To get a feel for how such data can be read, we start from a table of 8 single layers. Their electron affinity, minimum direct gap and mean nearest-neighbour distance were calculated with revPBE+D3 in SIESTA 5.4.2.

| crystal | electron affinity (eV) | minimum direct gap (eV) | mean nearest-neighbour distance (Å) |
|---|---|---|---|
| PbBi2Se4 | 4.894 | 1.301 | 2.981 |
| SnS2 | 5.110 | 1.821 | 2.617 |
| As2Te3 | 4.157 | 0.719 | 2.776 |
| CdBi2Se4 | 4.908 | 1.290 | 2.873 |
| SrBi2Se4 | 4.833 | 1.590 | 2.979 |
| As2S3 | 4.499 | 1.231 | 2.373 |
| Sb2Te3 | 4.120 | 0.928 | 3.069 |
| As2Se3 | 4.434 | 0.947 | 2.570 |

If we compare the electron affinity with the mean nearest-neighbour distance, no clear pattern appears in these data. Of all the crystals listed, Sb2Te3 has the largest mean nearest-neighbour distance (3.069 Å) and As2S3 the smallest (2.373 Å).